Table of maximum atomic spin moment, formation energy and volume per atom for crystals of space group P4/mbm that contain boron

Calculations with PBE in VASP gave the maximum atomic spin moment, formation energy and volume per atom listed here for 16 crystals of space group P4/mbm that contain boron. The mean atomic mass is not a calculated result but follows from the formula.

```
crystal     max. spin moment of an atom (μB)  formation energy (eV/atom)  volume per atom (Å³)  mean atomic mass (u)
Mg2BeCo5B2                              0.00                      -0.239                 10.12                    37
Ti3Fe5B2                                0.33                      -0.492                 10.84                    44
ScMn2Co5B2                              3.18                      -0.188                 10.85                    47
Mg2CrNi5B2                              2.73                      -0.200                 11.20                    42
Ta2CoB2                                 1.07                      -0.653                 11.25                    88
Ta2FeB2                                 1.65                      -0.682                 11.33                    88
Hf3Fe5B2                                0.36                      -0.461                 12.18                    84
Sc3Ni5B2                                0.00                      -0.513                 12.45                    45
NiRu4Mo3B2                              0.00                      -0.097                 12.54                    77
Mn2AlIr5B2                              3.81                      -0.398                 12.86                   112
Mg2FeIr5B2                              2.94                      -0.419                 13.05                   109
Zr2FeRu5B2                              2.70                      -0.512                 13.35                    77
Sc2CoIr5B2                              1.98                      -0.656                 13.39                   113
Sc2VIr5B2                               0.49                      -0.766                 13.64                   112
Hf2FeIr5B2                              2.94                      -0.692                 13.70                   140
Zr2FeIr5B2                              2.97                      -0.660                 13.84                   122
```

The largest volume per atom in the table belongs to Zr2FeIr5B2, at 13.84 Å³, and the smallest to Mg2BeCo5B2, at 10.12 Å³. Across the table, the mean atomic mass tends to be higher in crystals whose volume per atom is larger. Compare Sc3Ni5B2 and Ta2CoB2: the volume per atom is 12.45 Å³ for Sc3Ni5B2 and 11.25 Å³ for Ta2CoB2, while the mean atomic mass is 45 u and 88 u. So the crystal with the larger volume per atom here has the lower mean atomic mass. NiRu4Mo3B2 and Ta2FeB2 also break the tendency: NiRu4Mo3B2 has the larger volume per atom (12.54 Å³ against 11.33 Å³), yet its mean atomic mass is lower (77 u against 88 u). The 6 crystals that contain iridium have a mean volume per atom of 13.41 Å³, the others one of 11.61 Å³.